Crystals that contain phosphorus: minimum direct gaps

Calculated values of the minimum direct gaps follow for 12 crystals that contain phosphorus. The method is PBEsol, and the program is GPAW. Before these calculations, the structures were relaxed with rev-vdW-DF2. Unlike the other columns, the mean atomic mass is fixed by the chemical formula.

| crystal | mean atomic mass (u) | minimum direct gap (eV) |
|---|---|---|
| B8PN7 (Fmm2) | 13.5 | 2.223 |
| B6PN5 (P-62m) | 13.8 | 0.999 |
| B6PN5 (R32) | 13.8 | 1.840 |
| Al2B2PN3 (Pmm2) | 18.6 | 1.981 |
| AlB2P3 (Cmcm) | 23.6 | 0.731 |
| Al2PN (P-6m2) | 24.7 | 0.835 |
| Al2PCl (P3m1) | 30.1 | 0.768 |
| TiNiP2S6 (C2) | 36.1 | 0.392 |
| In2PCl (P-6m2) | 74.0 | 0.541 |
| In2PBr (P-6m2) | 85.1 | 0.425 |
| In2PI (P-6m2) | 96.9 | 0.342 |
| SrPbPI (R3m) | 113.2 | 1.561 |

In the table, B8PN7 has the largest minimum direct gap, at 2.223 eV, and In2PI has the smallest minimum direct gap, at 0.342 eV. Crystals with a higher mean atomic mass mostly have a smaller minimum direct gap. An exception: SrPbPI, with a higher mean atomic mass than AlB2P3 (113.2 u against 23.6 u), has a minimum direct gap of 1.561 eV, which is larger than the 0.731 eV of AlB2P3. The 5 crystals that contain nitrogen have a mean minimum direct gap of 1.576 eV. The others have a mean of 0.680 eV.